Here we have 7 crystals with the fluorite structure. Their heat capacity at 300 K and Young's modulus were computed with PET-OMAD-S, using UPET.

```
crystal  isobaric heat capacity at 300 K (J/(K·mol of atoms))  Young's modulus (GPa)
VH2                                                         9                    119
CoSi2                                                      21                    221
NiGe2                                                      24                     85
IrSn2                                                      25                     95
PtGe2                                                      25                     30
PtSn2                                                      25                     41
SrBr2                                                      26                     29
```

As a rule, crystals with a higher heat capacity at 300 K here have a lower Young's modulus, though not every pair follows it. The tendency does not hold for CoSi2 and VH2. The heat capacity at 300 K is 21 J/(K·mol of atoms) for CoSi2 and 9 J/(K·mol of atoms) for VH2, while the Young's modulus is 221 GPa and 119 GPa respectively, so the Young's modulus of CoSi2 is higher. The heat capacity at 300 K runs from 9 J/(K·mol of atoms) for VH2 up to 26 J/(K·mol of atoms) for SrBr2.